Poisson's ratio and elastic constant C44 across crystals that contain gallium

This table covers 15 crystals that contain gallium and gives Poisson's ratio and elastic constant C44 for each. The values come from PBEsol calculations run in the unnamed code.

\begin{tabular}{lrrr}
\hline
crystal & structure & Poisson's ratio & C44 (GPa) \\
\hline
Ga2In3As3P2 & R3m & 0.279 & 29.76 \\
GaIn4N5 & R-3m & 0.297 & 98.79 \\
AlGaAg2S4 & P3m1 & 0.339 & 20.76 \\
Ga3AsPN & P3m1 & 0.290 & 44.03 \\
GaCo & CsCl type & 0.335 & 122.98 \\
ScGa3O6 & R-3 & 0.289 & 60.14 \\
GaIn3N4 & P3m1 & 0.318 & 51.30 \\
Ga2CuO4 & spinel & 0.385 & 72.14 \\
AlGa2In3N6 & P3m1 & 0.305 & 57.39 \\
GaAgO2 & R-3m & 0.356 & 16.52 \\
GaNi4Ge3 & Im-3m & 0.425 & 27.50 \\
YMnGa & P4/nmm & 0.313 & 30.09 \\
Al4GaSb5 & I-4 & 0.268 & 37.46 \\
Ga2O3 & R-3 & 0.288 & 61.78 \\
AlGa2In3As6 & P31m & 0.281 & 25.92 \\
\hline
\end{tabular}

Here the Poisson's ratio of a crystal does not help to predict its elastic constant C44.